# A table of lattice parameter a and minimum direct gap for crystals with the half-Heusler structure

For 11 crystals with the half-Heusler structure, the lattice parameter a and minimum direct gap were calculated with r2SCAN+rVV10, using VASP 6.6.1. The results are gathered in the table below. The column with the mean atomic mass is not calculated. Its values follow from the formula of each crystal.

```
crystal   a (Å)  mean atomic mass (u)  minimum direct gap (eV)
CePdSn   6.6593                 121.8                    0.229
LiZnN    4.8593                  28.8                    1.072
ScPdSb   6.3299                  91.0                    1.269
NbCoSi   5.5870                  60.0                    1.459
NbFeP    5.5187                  59.9                    1.480
NbFeBi   6.0312                 119.2                    1.538
TiNiGe   5.6108                  59.7                    1.605
TiPdGe   5.9076                  75.6                    1.614
TiCoSb   5.8418                  76.2                    1.927
TiPtGe   5.9380                 105.2                    1.990
TiCoAs   5.5577                  60.6                    2.223
```

For these crystals the lattice parameter a does not follow the minimum direct gap in any clear way.